**Crystals of space group Pm: mean nearest-neighbour distance, band gap and density**

This table holds the mean nearest-neighbour distance, band gap and density of 8 crystals of space group Pm. The numbers come from AM05 calculations run in SIESTA. The mean atomic mass is not a calculated result. It follows from the formula.

| crystal | mean nearest-neighbour distance (Å) | band gap (eV) | mean atomic mass (u) | density (g/cm³) |
|---|---|---|---|---|
| Na2PNO6 | 1.5734 | 2.907 | 19 | 2.169 |
| K2PNO6 | 1.6456 | 2.935 | 22 | 2.054 |
| Rb2PNO6 | 1.6798 | 3.000 | 31 | 2.601 |
| Cs2PNO6 | 1.7175 | 3.041 | 41 | 2.954 |
| Ta2NbV2CrC4 | 2.0564 | 0.000 | 66 | 9.795 |
| Si4Sn3C | 2.2326 | 0.000 | 60 | 4.321 |
| CoNi3SiGe3 | 2.3131 | 0.000 | 60 | 7.877 |
| Zr3NiSi4 | 2.4935 | 0.000 | 56 | 5.728 |

- Split the table into two groups. The 4 crystals that contain oxygen have a mean band gap of 2.971 eV. The rest have a mean of 0.000 eV.
- Compare the band gap and density columns. Mostly, where the band gap is larger, the density is lower.
- Not all crystals follow it. Cs2PNO6 has a larger band gap than Na2PNO6, 3.041 eV versus 2.907 eV. Its density, however, is higher: 2.954 g/cm³ versus 2.169 g/cm³.

Expect the AM05 band gaps to be somewhat smaller than measured values.